For 7 crystals of space group I-4 that contain nitrogen, the elastic constant C12, elastic constant C44 and maximum zone-centre phonon frequency without LO shift were calculated with PET-OMat-S, using UPET, and the results are collected in the following table.

```
crystal	C12 (GPa)	C44 (GPa)	max. phonon at Γ, no LO shift (cm⁻¹)
SnC5N8	120	65.6	1494.1
Ge5SnN8	132	116.2	807.9
Zr5SiN8	132	56.9	774.0
ScAl2GaN4	133	110.7	662.5
Al2GaBN4	149	192.2	778.8
TiSi4GeN8	184	152.3	882.5
HfSi5N8	250	133.2	933.9
```

In these data, knowledge of the maximum zone-centre phonon frequency without LO shift gives little indication of the elastic constant C44. At the extremes of the table are SnC5N8, whose maximum zone-centre phonon frequency without LO shift of 1494.1 cm⁻¹ is the highest maximum zone-centre phonon frequency without LO shift listed, and ScAl2GaN4, whose maximum zone-centre phonon frequency without LO shift of 662.5 cm⁻¹ is the lowest maximum zone-centre phonon frequency without LO shift.